The 8 films with (100) faces that contain oxygen in the table come with their mean nearest-neighbour distance and surface energy. These are MACE-MPA-0+D3(BJ) results from MACE.

\begin{tabular}{lrrrr}
\hline
crystal & crystal structure & film & mean nearest-neighbour distance (Å) & surface energy (J/m²) \\
\hline
SiPbO4(100) & Pmn2\_1 & 9.0 Å & 1.83 & 0.21 \\
K4IrO4(100) & I4/m & 7.8 Å & 2.26 & 0.66 \\
Ga2O3(100) & C2/m & 6.0 Å & 1.88 & 0.67 \\
Li2GeO3(100) & Cmc2\_1 & 9.6 Å & 1.81 & 0.89 \\
SnSiO4(100) & P-42\_1m & 11.3 Å & 1.77 & 1.24 \\
SrCaTi2O6(100) & I-42m & 8.2 Å & 2.00 & 1.34 \\
HfO2(100) & rutile & 9.6 Å & 2.02 & 1.46 \\
GeO2(100) & Pbcn & 6.5 Å & 1.84 & 1.86 \\
\hline
\end{tabular}

Of all entries, K4IrO4(100) has the largest mean nearest-neighbour distance, 2.26 Å. SnSiO4(100) has the smallest one, 1.77 Å. The table shows no clear link between surface energy and mean nearest-neighbour distance.